The following table contains the maximum atomic spin moments of 10 crystals of three elements. None of the values are measured. They were obtained from calculations with RPBE in GPAW. The atomic positions and cell shapes were optimized in advance with another method, PBEsol. The mean atomic mass is derived from the composition given by the formula, not from any calculation.

| crystal | structure | max. spin moment of an atom (μB) | mean atomic mass (u) |
|---|---|---|---|
| TiAl3O6 | R3 | 0.79 | 22 |
| FeCoB | Cm | 2.03 | 42 |
| MnZnS2 | Cm | 3.96 | 46 |
| Fe3NiN | Pm-3m | 2.29 | 48 |
| MnCoS | half-Heusler | 3.29 | 49 |
| Mn3SnC | Pm-3m | 1.04 | 59 |
| BiFeO3 | R3m | 2.86 | 63 |
| Mn3Co3Sn2 | P-4m2 | 2.89 | 72 |
| VAgTe2 | R-3m | 1.98 | 104 |
| CeAuSn | P6_3mc | 0.78 | 152 |

In this set, MnZnS2 stands at the top in maximum atomic spin moment, with 3.96 μB, and CeAuSn at the bottom, with 0.78 μB. Sorting the crystals by maximum atomic spin moment reveals no consistent pattern in their mean atomic mass. A similar maximum atomic spin moment does not guarantee a similar mean atomic mass. For TiAl3O6 the two values are 0.79 μB and 22 u, and for CeAuSn they are 0.78 μB and 152 u. The 4 crystals that contain manganese have a mean maximum atomic spin moment of 2.79 μB, compared with 1.79 μB for the others.